Table entries give the defect formation energy, outward shift of the neighbours and gap between filled and empty levels for 10 point defects in crystals that contain oxygen. These values come from PBEsol calculations carried out in VASP 6.6.1.

| crystal | crystal structure | defect | defect formation energy (eV) | mean outward shift of neighbours (Å) | gap between filled and empty levels (eV) |
|---|---|---|---|---|---|
| MgZnO2 | P-4m2 | Mg-on-Zn antisite, cell of 32 atoms | -2.4 | -0.011 | 2.0 |
| ZnCdO2 | P3m1 | Cd-on-Zn antisite (site 2 of 2), cell of 32 atoms | 0.9 | 0.166 | 0.0 |
| LiMnO2 | Fddd | Mn vacancy, cell of 31 atoms | 2.0 | 0.142 | 0.3 |
| MgZn2O3 | P3m1 | Zn-on-Mg antisite (site 1 of 2), cell of 36 atoms | 2.4 | 0.010 | 1.1 |
| Sn3PbO8 | Cmmm | O vacancy (site 2 of 3), cell of 23 atoms | 2.5 | -0.122 | 1.1 |
| SnSiO4 | Cmmm | O vacancy (next to 1 Si and 2 Sn), +1.5% biaxial strain in the (001) plane, cell of 23 atoms | 3.7 | -0.096 | 2.2 |
| ZrO2 | Pca2_1 | Zr vacancy, cell of 23 atoms | 5.6 | 0.256 | 0.0 |
| LaYTa2O8 | P2 | O vacancy (site 2 of 4), cell of 23 atoms | 6.6 | -0.133 | 0.9 |
| MgZnCdO3 | Cm | Mg vacancy, +1% biaxial strain in the (11-20) plane, cell of 23 atoms | 7.5 | 0.164 | 0.0 |
| HfTiO4 | P2_12_12 | Ti vacancy, cell of 23 atoms | 15.8 | 0.193 | 0.0 |

Where the outward shift of the neighbours is larger, the gap between filled and empty levels is mostly smaller. The tendency does not hold for the Mg-on-Zn antisite in MgZnO2 and the O vacancy in LaYTa2O8. Of the two, the Mg-on-Zn antisite in MgZnO2 has the larger outward shift of the neighbours, at -0.011 Å compared with -0.133 Å. Its gap between filled and empty levels, however, is larger: 2.0 eV compared with 0.9 eV.

All defects are taken as neutral. The energies are given for atoms exchanged with the pure elements.